Films that contain nitrogen: band gap, electron affinity, ionisation energy and mean nearest-neighbour distance

The table lists band gap, electron affinity, ionisation energy and mean nearest-neighbour distance for 12 films that contain nitrogen, calculated with PBE in VASP.

```
crystal,crystal structure,film,band gap (eV),electron affinity (eV),ionisation energy (eV),mean nearest-neighbour distance (Å)
BaSiN2(001),Cmce,7.7 Å,1.62,1.4,2.98,1.956
Sc5InN6(010),Cmmm,20.5 Å,0.35,3.6,3.92,2.227
Sc2GaN3(010),Immm,4.5 Å,1.35,2.6,3.98,2.141
Sc2InN3(110),I4/mmm,9.2 Å,1.05,3.0,4.07,2.220
GaN(001),rock salt,8.5 Å,0.24,4.4,4.68,2.109
GaAlN2(10-10),R-3m,3.4 Å,0.25,4.9,5.14,1.917
Al3PN2(100),Imm2,5.0 Å,1.13,4.1,5.21,1.930
Ta3N5(001),Cmcm,5.2 Å,0.82,4.4,5.27,1.942
Cs2C2SN2O(100),–,"8 Å, O at the surface",4.12,1.1,5.27,1.761
ZnGeN2(100),Pna2_1,13.8 Å,0.99,4.5,5.45,1.879
ZnSiN2(100),Pna2_1,7.9 Å,1.99,3.6,5.55,1.757
AlAuC2N4(010),C2/m,4.8 Å,2.59,3.2,5.79,1.417
```

Band gap and electron affinity tend to move in opposite directions: where band gap is larger, electron affinity is usually smaller. An exception: ZnSiN2(100) has a larger band gap than Sc2InN3(110) (1.99 eV, 1.05 eV), while its electron affinity of 3.6 eV is larger than the 3.0 eV of Sc2InN3(110).